### Point defects in crystals that contain antimony: change in volume per atom and distance to the site's neighbours

This table holds calculated values for 14 point defects in crystals that contain antimony. It gives their change in volume per atom and distance to the site's neighbours. r2SCAN in the unnamed plane-wave code was used.

```
crystal     crystal structure                                         defect  change in volume (%)  mean distance to neighbours (Å)
AlGaIn3Sb5                R3m                     Hf-doped, cell of 40 atoms                  0.16                            2.789
Bi5Sb3                    R3m                                         20% Sn                 −1.92                            2.975
AuSbTe                   C2/c                     Bi-doped, cell of 36 atoms                 −0.99                            3.231
InSb                 wurtzite                                       6.25% Cd                 −0.50                            2.810
CuSbS2                   Pnma                                         25% Ti                  1.14                            2.393
La2Sb                  I4/mmm                     Bi-doped, cell of 30 atoms                  0.37                            3.442
Ga7Sb4As3                  Cm                                       7.14% Ge                  1.11                            2.587
SrCaSb                 I4/mmm                     Pb-doped, cell of 30 atoms                  0.16                            3.406
Ga7Sb6As                  R3m                      S-doped, cell of 42 atoms                 −0.66                            2.522
AgSbO3                  Fd-3m                      P-doped, cell of 40 atoms                 −4.18                            1.731
In4Sb3As                P-43m                     Sn-doped, cell of 32 atoms                  0.77                            2.816
Ga2InSbAs2               Imm2  25% Si, −1% biaxial strain in the (001) plane                 −0.13                            2.460
Cu3SbSe4                I-42m                                       16.7% Pb                  7.71                            2.898
ZnSb                     Pbca                                       6.25% Ga                  0.74                            2.798
```

The change in volume per atom varies without a clear pattern as the distance to the site's neighbours changes. The change in volume per atom ranges from −4.18 % for P-doped AgSbO3 to 7.71 % for Cu3SbSe4 with 16.7% Pb.